# Results for point defects in crystals that contain copper: maximum shift of a host atom, defect formation energy and maximum gap near the Fermi level

My calculations with PBEsol in GPAW 26.7.0 gave the maximum shift of a host atom, defect formation energy and maximum gap near the Fermi level of the 9 point defects in crystals that contain copper shown in the table.

```
crystal     crystal structure                                      defect  max. shift of a host atom (Å)  defect formation energy (eV)  max. gap near the Fermi level (eV)
Cu4I3Cl                 P-43m                Cl vacancy, cell of 31 atoms                           0.84                          2.48                                1.59
GaCuSe2                 I-42d                Ga vacancy, cell of 31 atoms                           0.17                          2.35                                0.31
CdCu2SnS4               I-42m           Sn interstitial, cell of 33 atoms                           1.91                          2.20                                0.36
GaCuTe2                 I-42d           Ga interstitial, cell of 33 atoms                           0.17                          1.60                                0.32
GaInCu2Te4                I-4           In interstitial, cell of 33 atoms                           2.66                          1.58                                0.35
NaCuO                  I4/mmm                Cu vacancy, cell of 35 atoms                           0.16                          1.34                                1.39
KCu3O2                   R-3m           Cu interstitial, cell of 25 atoms                           2.19                          1.12                                1.03
Cu2ZnSnS4                 I-4  Cu vacancy (site 2 of 2), cell of 31 atoms                           0.08                          0.84                                0.37
Cu4IBr3                 P-43m                Cu vacancy, cell of 31 atoms                           0.19                         −0.74                                0.82
```

For these crystals, knowing the maximum gap near the Fermi level does not tell me much about the defect formation energy. At the top of the range for defect formation energy is the Cl vacancy in Cu4I3Cl with 2.48 eV, and at the bottom is the Cu vacancy in Cu4IBr3 with −0.74 eV. Here the defects carry no charge, and their energies assume that atoms are exchanged with the pure elements.